The table lists the elastic constant C44, Debye temperature and refractive index of 15 crystals of space group Fm-3m, calculated with PBE in VASP.

| crystal | C44 (GPa) | elastic Debye temperature (K) | long-wavelength refractive index |
|---|---|---|---|
| Ba2ZrTiO6 | 97.51 | 549.58 | 2.377 |
| Sr2TiSnO6 | 88.57 | 571.87 | 2.224 |
| Ba2LuNbO6 | 79.38 | 471.49 | 2.188 |
| Na2NbSbO6 | 78.15 | 667.61 | 2.140 |
| Ba2TiPbO6 | 77.16 | 446.80 | 2.505 |
| Ba2HfPbO6 | 71.95 | 406.93 | 2.281 |
| Ba2ZrPbO6 | 70.14 | 427.32 | 2.302 |
| Ba2YNbO6 | 67.70 | 482.30 | 2.191 |
| Ba2LaNbO6 | 27.25 | 355.13 | 2.194 |
| Cs2AgAsCl6 | 10.54 | 170.60 | 2.170 |
| K2SiF6 | 9.62 | 252.46 | 1.362 |
| Cs2NaLaCl6 | 6.82 | 168.95 | 1.627 |
| Rb2HfCl6 | 5.89 | 130.29 | 1.654 |
| Rb2TeBr6 | 5.27 | 108.09 | 1.934 |
| Cs2SnCl6 | 5.24 | 120.91 | 1.644 |

In general, where the refractive index is higher, the elastic constant C44 is higher too. Compare Ba2ZrPbO6 and Ba2LuNbO6. The refractive index of Ba2ZrPbO6 is higher, 2.302 against 2.188, yet its elastic constant C44 of 70.14 GPa is lower than the 79.38 GPa of Ba2LuNbO6. The refractive index hardly separates Sr2TiSnO6 (2.224) from Ba2LaNbO6 (2.194), while the elastic constant C44 does: 88.57 GPa against 27.25 GPa. Ba2TiPbO6 has the highest refractive index in the table, at 2.505, and K2SiF6 the lowest, at 1.362.